### The density, mean nearest-neighbour distance and band gap of crystals of space group I-4m2 that contain oxygen

What follows is a table of 9 crystals of space group I-4m2 that contain oxygen together with their density, mean nearest-neighbour distance and band gap. The values are not measured but calculated, using LDA as implemented in Quantum ESPRESSO.

```
crystal,density (g/cm³),mean nearest-neighbour distance (Å),band gap (eV)
ZrHfO4,6.72,2.05,4.076
Sn2CO2,6.77,2.02,0.263
LiLaSb2O7,5.72,2.02,0.312
NbGeO4,5.24,1.96,0.000
ZrTiO4,4.51,1.96,2.255
MoGeO4,5.62,1.92,0.000
LiLaP2O7,4.73,1.78,0.000
Zr2SiGeO8,5.14,1.75,4.769
Si2CO2,3.22,1.70,2.592
```

The highest density in the table belongs to Sn2CO2 and the lowest to Si2CO2, the two values being 6.77 g/cm³ and 3.22 g/cm³. The density and the mean nearest-neighbour distance tend to go together: where the density is higher, the mean nearest-neighbour distance is mostly larger as well. Compare Zr2SiGeO8 and ZrTiO4. Although the density of Zr2SiGeO8 is higher (5.14 g/cm³ against 4.51 g/cm³), its mean nearest-neighbour distance (1.75 Å) is smaller than the 1.96 Å of ZrTiO4. Whether all of these crystals can be made is not something these calculations can tell, and several of them are known only on paper.